For 11 films with (001) faces, we calculated the ionisation energy and electron affinity with rev-vdW-DF2, using VASP. The results are collected in the table below. All structures were taken from an earlier relaxation with PBEsol.

| crystal | crystal structure | film | ionisation energy (eV) | electron affinity (eV) |
|---|---|---|---|---|
| BaSrPdO3(001) | – | 13 Å, Ba at the surface | 2.384 | 2.2 |
| Sr2PdO3(001) | – | 13 Å, Sr at the surface | 3.127 | 2.8 |
| NaMgAs(001) | P4/nmm | 14.2 Å | 3.231 | 2.3 |
| Rb2CaH4(001) | – | 15 Å, H at the surface | 4.200 | 1.2 |
| PbTe(001) | rock salt | 9.7 Å | 4.655 | 3.9 |
| CdAs(001) | Pbca | 8.0 Å | 4.815 | 4.1 |
| Rb2CaH3Br(001) | – | 15 Å, Br at the surface | 6.005 | 2.4 |
| AgF(001) | rock salt | 4.9 Å | 6.053 | 5.8 |
| LuGaO3(001) | C2/m | 17.9 Å | 6.580 | 4.9 |
| HfTiO4(001) | C2/m | 14.5 Å | 7.098 | 4.2 |
| WPbO4(001) | I4_1/a | 11.9 Å | 7.305 | 4.3 |

The ionisation energy is highest for WPbO4(001) (7.305 eV) and lowest for BaSrPdO3(001) (2.384 eV). The ionisation energy and the electron affinity largely go together in this set: a higher ionisation energy usually comes with a larger electron affinity. Rb2CaH4(001) and Sr2PdO3(001) run against this pattern. Rb2CaH4(001) has the higher ionisation energy (4.200 eV vs. 3.127 eV), and still its electron affinity, 1.2 eV, is smaller than the 2.8 eV found for Sr2PdO3(001).